The table lists 6 crystals of space group Cmmm that contain chlorine. For each one it gives the lattice parameter b, formation energy and density. All values were calculated with r2SCAN in VASP 6.6.1.

```json
[
  {"crystal": "Ba2Cl2O", "b (Å)": 14.6029, "formation energy (eV/atom)": -2.807, "density (g/cm³)": 4.290},
  {"crystal": "Sr2Cl2O", "b (Å)": 13.6791, "formation energy (eV/atom)": -2.749, "density (g/cm³)": 3.619},
  {"crystal": "Ca2Cl2O", "b (Å)": 12.3666, "formation energy (eV/atom)": -2.707, "density (g/cm³)": 2.666},
  {"crystal": "RbKSr2Cl6", "b (Å)": 10.8704, "formation energy (eV/atom)": -2.555, "density (g/cm³)": 2.535},
  {"crystal": "CsAsCl4", "b (Å)": 10.4049, "formation energy (eV/atom)": -1.164, "density (g/cm³)": 2.770},
  {"crystal": "K2PbPCl", "b (Å)": 10.0781, "formation energy (eV/atom)": -0.785, "density (g/cm³)": 3.500}
]
```

Ba2Cl2O has the largest lattice parameter b in the table, at 14.6029 Å. K2PbPCl has the smallest, at 10.0781 Å. The order by lattice parameter b is the reverse of the order by formation energy for every crystal in the table. The 3 crystals that contain oxygen have a mean lattice parameter b of 13.5495 Å. The others average 10.4511 Å.